### Computed minimum direct gaps of crystals of space group P2_1/c

Calculated values of minimum direct gaps follow for 9 crystals of space group P2_1/c. Method: revTPSS. Program: VASP. Before these calculations, the structures were relaxed with PBEsol. Note on the mass column: it is taken from the formula and was not calculated.

| crystal | mean atomic mass (u) | minimum direct gap (eV) |
|---|---|---|
| OsSbS | 114.68 | 1.37 |
| IrAs2 | 114.02 | 1.05 |
| RuSbS | 84.96 | 1.16 |
| FeSbS | 69.89 | 0.74 |
| YTaO4 | 55.64 | 2.85 |
| ZrHfO4 | 55.62 | 3.89 |
| La2YScO6 | 50.77 | 4.45 |
| SnSiO4 | 35.13 | 2.29 |
| YScAl2O6 | 28.38 | 3.34 |

In most cases, a higher mean atomic mass goes with a smaller minimum direct gap. OsSbS and FeSbS go against this. OsSbS has the higher mean atomic mass (114.68 u against 69.89 u), yet its minimum direct gap is larger: 1.37 eV against 0.74 eV. The 5 crystals that contain oxygen have a mean minimum direct gap of 3.36 eV. The others average 1.08 eV.